Calculated values of elastic constant C33 and elastic constant C44: crystals that contain phosphorus

This entry collects elastic constant C33 and elastic constant C44 for 15 crystals that contain phosphorus. The values come from PBE+D3(BJ) calculations carried out in CP2K.

```
crystal    structure  C33 (GPa)  C44 (GPa)
CdSnBiP          R3m         65       3.91
Rb4PBr         P-6m2         19       8.52
CdSnSbP          R3m         78      10.67
CdSnAsP          R3m         89      16.23
Sn2P        I4_1/amd        110      19.82
InP         wurtzite        127      25.11
GaInSbP          R3m        114      25.48
GaInAsP          R3m        133      31.39
AlInP2           R3m        146      33.36
Al2GaInP4        R3m        161      37.58
AlP         wurtzite        178      38.44
Al5As3P2         R3m        156      38.87
Al4AsP3          R3m        166      41.01
Al2GaP3         P3m1        169      44.39
AlIn2P3        I-4m2        102      46.73
```

On the whole, the elastic constant C33 tends to be higher where the elastic constant C44 is higher. The tendency does not hold for AlIn2P3 and AlInP2. Although AlIn2P3 has a higher elastic constant C44 (46.73 GPa, against 33.36 GPa for AlInP2), its elastic constant C33 of 102 GPa is lower than the 146 GPa of AlInP2. The 7 crystals that contain aluminium have a mean elastic constant C33 of 154 GPa. For the remainder the mean is 92 GPa.